**Record of outward shift of the neighbours, maximum shift of a host atom and defect formation energy for point defects in crystals that contain tantalum**

Below: outward shift of the neighbours, maximum shift of a host atom and defect formation energy for 16 point defects in crystals that contain tantalum, as calculated with MACE-MPA-0 in MACE.

```json
[
  {"crystal": "TaNb3N4", "crystal structure": "Pmm2", "defect": "Nb vacancy (site 1 of 3), cell of 31 atoms", "mean outward shift of neighbours (Å)": 0.06, "max. shift of a host atom (Å)": 0.1, "defect formation energy (eV)": 2.4},
  {"crystal": "Ta3Sn", "crystal structure": "Pm-3n", "defect": "Sn vacancy, cell of 31 atoms", "mean outward shift of neighbours (Å)": -0.05, "max. shift of a host atom (Å)": 0.0, "defect formation energy (eV)": 3.5},
  {"crystal": "TaN", "crystal structure": "P-62m", "defect": "Ta vacancy (3-fold site), cell of 35 atoms", "mean outward shift of neighbours (Å)": 0.00, "max. shift of a host atom (Å)": 0.2, "defect formation energy (eV)": 1.5},
  {"crystal": "TaNbC2", "crystal structure": "R-3m", "defect": "Ta-on-Nb antisite, cell of 28 atoms", "mean outward shift of neighbours (Å)": -0.02, "max. shift of a host atom (Å)": 0.0, "defect formation energy (eV)": -0.2},
  {"crystal": "Ta2NbAl12W", "crystal structure": "Pmmm", "defect": "W-on-Ta antisite, cell of 32 atoms", "mean outward shift of neighbours (Å)": -0.02, "max. shift of a host atom (Å)": 0.0, "defect formation energy (eV)": 0.7},
  {"crystal": "ZrTa4C5", "crystal structure": "R-3m", "defect": "Ta vacancy (site 1 of 2), cell of 29 atoms", "mean outward shift of neighbours (Å)": 0.07, "max. shift of a host atom (Å)": 0.1, "defect formation energy (eV)": 4.2},
  {"crystal": "TaP2", "crystal structure": "I4/mmm", "defect": "Ta-on-P antisite, cell of 27 atoms", "mean outward shift of neighbours (Å)": 0.03, "max. shift of a host atom (Å)": 0.3, "defect formation energy (eV)": 2.1},
  {"crystal": "Ta5NbC3", "crystal structure": "Cm", "defect": "Nb-on-C antisite (next to 1 Nb and 5 Ta), cell of 36 atoms", "mean outward shift of neighbours (Å)": 0.32, "max. shift of a host atom (Å)": 0.5, "defect formation energy (eV)": 8.4},
  {"crystal": "TiTaAl3Co3", "crystal structure": "P-4m2", "defect": "Ti-on-Al antisite (next to 4 Al, 4 Co and 4 Ta), cell of 32 atoms", "mean outward shift of neighbours (Å)": 0.03, "max. shift of a host atom (Å)": 0.1, "defect formation energy (eV)": 0.5},
  {"crystal": "Ta7Nb", "crystal structure": "Im-3m", "defect": "Nb vacancy, cell of 31 atoms", "mean outward shift of neighbours (Å)": -0.07, "max. shift of a host atom (Å)": 0.1, "defect formation energy (eV)": 3.0},
  {"crystal": "TaNb3O8", "crystal structure": "Cmmm", "defect": "Nb vacancy (site 2 of 2), cell of 23 atoms", "mean outward shift of neighbours (Å)": 0.15, "max. shift of a host atom (Å)": 0.3, "defect formation energy (eV)": 1.0},
  {"crystal": "Ti2TaNbC4", "crystal structure": "R3m", "defect": "Ti-on-Nb antisite, cell of 32 atoms", "mean outward shift of neighbours (Å)": -0.03, "max. shift of a host atom (Å)": 0.0, "defect formation energy (eV)": -0.8},
  {"crystal": "Ba2TiTaO6", "crystal structure": "P4/mmm", "defect": "Ba vacancy, cell of 29 atoms", "mean outward shift of neighbours (Å)": 0.03, "max. shift of a host atom (Å)": 0.3, "defect formation energy (eV)": 2.2},
  {"crystal": "TaW6Mo", "crystal structure": "P2/m", "defect": "Mo-on-Ta antisite, cell of 32 atoms", "mean outward shift of neighbours (Å)": -0.02, "max. shift of a host atom (Å)": 0.0, "defect formation energy (eV)": 0.3},
  {"crystal": "TaNbRu6", "crystal structure": "P4/mmm", "defect": "Ru vacancy (next to 4 Nb and 8 Ru), cell of 31 atoms", "mean outward shift of neighbours (Å)": -0.02, "max. shift of a host atom (Å)": 0.1, "defect formation energy (eV)": 2.3},
  {"crystal": "KTaO3", "crystal structure": "cubic perovskite", "defect": "O vacancy, cell of 34 atoms", "mean outward shift of neighbours (Å)": 0.19, "max. shift of a host atom (Å)": 0.2, "defect formation energy (eV)": 5.2}
]
```

Of the crystals in the table, the Nb-on-C antisite in Ta5NbC3 had the largest outward shift of the neighbours (0.32 Å) and the Nb vacancy in Ta7Nb the smallest outward shift of the neighbours (−0.07 Å). In most cases, a crystal with a larger outward shift of the neighbours also showed a larger maximum shift of a host atom.

The Ta-on-Nb antisite in TaNbC2 and the Nb vacancy in Ta7Nb were one exception. Although the Ta-on-Nb antisite in TaNbC2 had the larger outward shift of the neighbours (−0.02 Å, against −0.07 Å for the Nb vacancy in Ta7Nb), its maximum shift of a host atom of 0.0 Å was smaller than the 0.1 Å of the Nb vacancy in Ta7Nb. Another exception was found for the Nb vacancy in TaNb3N4 and the Ta vacancy in TaN. The Nb vacancy in TaNb3N4 showed a larger outward shift of the neighbours than the Ta vacancy in TaN, 0.06 Å against 0.00 Å, while its maximum shift of a host atom was smaller, 0.1 Å against 0.2 Å. For the 3 crystals that contain oxygen, the mean outward shift of the neighbours came to 0.12 Å. For the remaining crystals it came to 0.02 Å. The defect energies were calculated for neutral defects, with atoms exchanged with the pure elements.